Density and mean nearest-neighbour distance for a set of crystals that contain phosphorus

Below are 15 crystals that contain phosphorus with their density and mean nearest-neighbour distance, as calculated using Quantum ESPRESSO with vdW-DF3-opt2. The mean atomic mass is not a calculated result. It follows directly from the formula.

| crystal | mean atomic mass (u) | density (g/cm³) | mean nearest-neighbour distance (Å) |
|---|---|---|---|
| AlP (rock salt) | 29 | 2.96 | 2.53 |
| Ga2In4As3P3 (P3m1) | 76 | 4.96 | 2.50 |
| AlGaBiP (P3m1) | 84 | 5.40 | 2.48 |
| Ga4BiP3 (P-43m) | 73 | 5.23 | 2.44 |
| AlIn2P3 (Imm2) | 58 | 4.04 | 2.43 |
| Ga4SbP3 (P-43m) | 62 | 4.57 | 2.42 |
| AlInP2 (Pmn2_1) | 51 | 3.65 | 2.42 |
| Ga4AsP3 (P-43m) | 56 | 4.40 | 2.39 |
| Al2PN (P4/mmm) | 25 | 3.26 | 2.31 |
| Al4PN3 (Pm-3m) | 23 | 3.56 | 2.19 |
| BP (NiAs type) | 21 | 3.33 | 2.18 |
| BP (rock salt) | 21 | 3.42 | 2.17 |
| AlGaPN (P3m1) | 35 | 3.75 | 2.04 |
| BP (zinc blende) | 21 | 2.96 | 1.97 |
| AlBPN (P3m1) | 21 | 2.97 | 1.77 |

Crystals with a higher mean atomic mass mostly have a higher density as well, though not in every case. Against the tendency, AlP shows a higher mean atomic mass than BP (rock salt) (29 u vs. 21 u), while its density is lower (2.96 g/cm³ vs. 3.42 g/cm³). Compared with BP (rock salt), AlP has heavier atoms, yet it is less dense. The larger volume per atom, 16.2 Å³ against 10.2 Å³, accounts for this. The 6 crystals that contain gallium have a mean density of 4.72 g/cm³. The others average 3.35 g/cm³. Each step in Ga4AsP3 4.40 g/cm³, Ga4SbP3 4.57 g/cm³, Ga4BiP3 5.23 g/cm³ swaps one element for a heavier member of the same group, and each step raises the density.

Not all of these crystals are known to be makeable. Calculations of this kind do not settle the question, and some exist only on paper.